Calculated lattice parameter b, lattice parameter a, density and minimum direct gap of crystals of space group P2_1/c that contain arsenic

The following table gathers 6 crystals of space group P2_1/c that contain arsenic. For each of them, the lattice parameter b, lattice parameter a, density and minimum direct gap were obtained by calculation with r2SCAN in the unnamed code.

| crystal | b (Å) | a (Å) | density (g/cm³) | minimum direct gap (eV) |
|---|---|---|---|---|
| IrAs2 | 6.0969 | 6.09 | 10.733 | 1.2 |
| RhAs2 | 6.1051 | 6.09 | 8.009 | 0.5 |
| CoAs2 | 5.8483 | 5.89 | 7.536 | 0.3 |
| FeAsSe | 5.8378 | 5.90 | 7.401 | 0.8 |
| FeAsS | 5.6429 | 5.70 | 6.337 | 1.0 |
| LaAs2 | 6.9795 | 4.26 | 6.276 | 1.0 |

On the whole, the density is higher where the lattice parameter a is larger. This is a tendency, not a strict law. Exceptions exist, and FeAsSe and CoAs2 provide one. Although FeAsSe has the larger lattice parameter a of the two, 5.90 Å against 5.89 Å, its density of 7.401 g/cm³ is lower than that of CoAs2, 7.536 g/cm³.